**Calculated minimum direct gap and density of crystals of three elements**

In this exercise we work with 17 crystals of three elements, whose minimum direct gap and density were computed at the r2SCAN level in the unnamed code.

\begin{tabular}{lrrr}
\hline
crystal & structure & minimum direct gap (eV) & density (g/cm³) \\
\hline
HfSiO4 & P-3m1 & 4.4 & 3.4 \\
NbTlO4 & P2/c & 2.8 & 7.8 \\
TiFe2Sn & Heusler & 0.4 & 8.6 \\
HfGeO4 & I4\_1md & 2.7 & 7.9 \\
AlIn5As6 & Cm & 0.4 & 5.3 \\
Y3GaN4 & P-43m & 0.8 & 5.0 \\
ScInO3 & R3c & 3.5 & 5.6 \\
Mg3ZnO4 & R-3m & 4.1 & 4.5 \\
RbSnI3 & cubic perovskite & 0.5 & 4.1 \\
Hf3TiO8 & I-42m & 4.0 & 9.0 \\
BaSnS2 & P2\_1/c & 2.1 & 4.5 \\
Zr3HfS8 & I-42m & 1.5 & 4.7 \\
W3MoO12 & P4 & 1.1 & 6.4 \\
Si2SnO6 & C222 & 4.0 & 3.1 \\
Zr4SeS7 & R3m & 0.7 & 3.8 \\
BaNiF6 & R-3m & 2.2 & 4.8 \\
K3Na3Bi2 & P-6m2 & 0.4 & 3.3 \\
\hline
\end{tabular}

If the crystals are sorted by minimum direct gap, the density column does not follow in any clear way. Of all entries, Hf3TiO8 shows the highest density (9.0 g/cm³), while Si2SnO6 shows the lowest (3.1 g/cm³).